# Volume per atom, Poisson's ratio and transverse speed of sound of crystals of three elements

The table below holds calculated values of volume per atom, Poisson's ratio and transverse speed of sound for 7 crystals of three elements. All of them come from SevenNet-l3i5 runs in SevenNet.

```
crystal,volume per atom (Å³),Poisson's ratio,transverse speed of sound (km/s)
K3S2O (P3),27.044,0.38,1.858
CoAgSb4 (P2_1/c),23.239,0.40,1.436
In4CO4 (Cmc2_1),19.139,0.33,2.232
Ti2Se2O (P-6m2),17.660,0.32,2.769
FeTeS (Pmn2_1),16.970,0.34,2.669
ZrHf3O8 (P2_1),11.834,0.31,3.271
ScHfN2 (P4/mmm),11.503,0.27,3.808
```

ScHfN2 shows the smallest volume per atom, 11.503 Å³, and K3S2O the largest, 27.044 Å³. The table shows a tendency for the volume per atom to decrease as the transverse speed of sound increases. Compare K3S2O with CoAgSb4: K3S2O has the higher transverse speed of sound (1.858 km/s versus 1.436 km/s) but the larger volume per atom (27.044 Å³ versus 23.239 Å³).